Below are 6 crystals of space group P4/mbm that contain silicon. Their density, lattice parameter c and mean nearest-neighbour distance were computed at the SevenNet-0 level with SevenNet. The calculations do not produce the mean atomic mass. That value is fixed by the composition of each crystal.

```
crystal	density (g/cm³)	c (Å)	mean atomic mass (u)	mean nearest-neighbour distance (Å)
Ti2VSi2	4.628	3.4729	41	2.4705
Ti2WSi2	7.427	3.4392	67	2.5084
Ti2TaSi2	7.190	3.4415	67	2.5145
Sc2AlSi2	3.300	4.0351	35	2.5648
Hf3Si2	10.820	3.6754	118	2.6315
La3Si2	5.608	4.4808	95	2.9044
```

The lattice parameter c and the mean nearest-neighbour distance go roughly hand in hand here. A larger lattice parameter c generally comes with a larger mean nearest-neighbour distance. An exception to the trend: Ti2VSi2 has a larger lattice parameter c than Ti2WSi2 (3.4729 Å against 3.4392 Å), but a smaller mean nearest-neighbour distance (2.4705 Å against 2.5084 Å). Some crystals here contain titanium, namely 3 of them. Their lattice parameter c averages 3.4512 Å. The rest average 4.0638 Å.